For 8 crystals that contain cadmium, the table reports the density, minimum optical phonon frequency and band gap. These are calculated values: the unnamed code was used with PBEsol throughout.

| crystal | density (g/cm³) | min. optical phonon at Γ (cm⁻¹) | band gap (eV) |
|---|---|---|---|
| Mg2ZnCdSe4 (P4/mmm) | 5.51 | −34.82 | 0.0 |
| MgCd2Se3 (Cmc2_1) | 4.90 | 31.29 | 1.2 |
| Cd2SeS (I-42d) | 5.29 | 45.19 | 0.7 |
| CdAgN (P6_3/mmc) | 8.53 | −140.85 | 0.0 |
| CdSnAs2 (I-42d) | 5.66 | 40.03 | 0.0 |
| Ti12TlCd2Sn (P-6m2) | 6.71 | 70.77 | 0.0 |
| La2CdPd2 (P4/mbm) | 8.44 | 52.60 | 0.0 |
| SrCd2O3 (Cmmm) | 6.27 | −162.38 | 0.0 |

Of all crystals in the table, CdAgN has the highest density (8.53 g/cm³) and MgCd2Se3 the lowest (4.90 g/cm³). Looking at the band gap and the density side by side, one tends to fall as the other rises. The 3 crystals that contain selenium have a mean density of 5.23 g/cm³, and the others one of 7.12 g/cm³. As a rule, PBEsol gives band gaps that lie below the measured ones. Where a phonon frequency is listed with a minus sign, the frequency is imaginary. A structure with such a mode is not stable in the form shown here.